### Distance to the site's neighbours and substitution energy of point defects in crystals that contain niobium

Calculated distance to the site's neighbours and substitution energy of 9 point defects in crystals that contain niobium (PBE, VASP 6.6.1).

| crystal | crystal structure | defect | mean distance to neighbours (Å) | substitution energy (eV) |
|---|---|---|---|---|
| NbAl10W | P312 | Si-doped, cell of 36 atoms | 2.80 | 0.2 |
| NbMoCN | P3m1 | Cl-doped, cell of 36 atoms | 2.38 | 4.3 |
| TaNbO5 | Pmn2_1 | P-doped, cell of 28 atoms | 2.58 | 6.3 |
| TiTaNbC3 | P3m1 | Hf-doped, cell of 24 atoms | 2.26 | -0.1 |
| Nb3B2 | P4/mbm | Hf-doped, cell of 30 atoms | 2.50 | 0.3 |
| TaNbC | P3m1 | Mo-doped, cell of 27 atoms | 2.15 | 0.7 |
| Nb | bcc | V-doped, cell of 32 atoms | 2.82 | 0.2 |
| TaNb3Al12 | Pmmm | V-doped, cell of 32 atoms | 2.80 | 0.6 |
| TaNbN2 | P-6m2 | Zr-doped, cell of 36 atoms | 2.28 | -0.2 |

Here the substitution energy says little about the distance to the site's neighbours. Mean distance to the site's neighbours: 2.26 Å for the 3 crystals that contain carbon, 2.63 Å for the rest.

Each defect is neutral, and its energy assumes exchange of atoms with the pure elements.